Calculations with MACE-MPA-0 in MACE 0.3.16 were carried out for 9 crystals that contain gallium, and the resulting minimum optical phonon frequency, elastic constant C11 and maximum zone-centre phonon frequency without LO shift are tabulated below.

| crystal | min. optical phonon at Γ (cm⁻¹) | C11 (GPa) | max. phonon at Γ, no LO shift (cm⁻¹) |
|---|---|---|---|
| Th2GaH4 (I4/mcm) | -40 | 167 | 1208.68 |
| Al3Ga2BN6 (P3m1) | 79 | 203 | 1031.02 |
| Al4GaCuO8 (F-43m) | 148 | 280 | 744.98 |
| GaIn2SbN4 (P3m1) | 40 | 167 | 600.85 |
| Ga5AsP2N2 (I-4m2) | 55 | 125 | 378.93 |
| AlGa5BiAs5 (P3m1) | 27 | 92 | 327.32 |
| Zn4GaRe (F-43m) | -60 | 198 | 324.60 |
| GaSb (wurtzite) | 48 | 86 | 202.71 |
| GaCdAgPt (F-43m) | 70 | 84 | 148.32 |

The maximum zone-centre phonon frequency without LO shift mostly increases along with the elastic constant C11. This does not hold for Al4GaCuO8 and Th2GaH4. The elastic constant C11 of Al4GaCuO8 is higher, 280 GPa against 167 GPa, while its maximum zone-centre phonon frequency without LO shift is lower, 744.98 cm⁻¹ against 1208.68 cm⁻¹. Th2GaH4 has the highest maximum zone-centre phonon frequency without LO shift of the table, 1208.68 cm⁻¹, and GaCdAgPt the lowest, 148.32 cm⁻¹.

The phonon frequencies are tabulated with imaginary values written as negative numbers. If such a value appears, the structure cannot be regarded as stable in this form.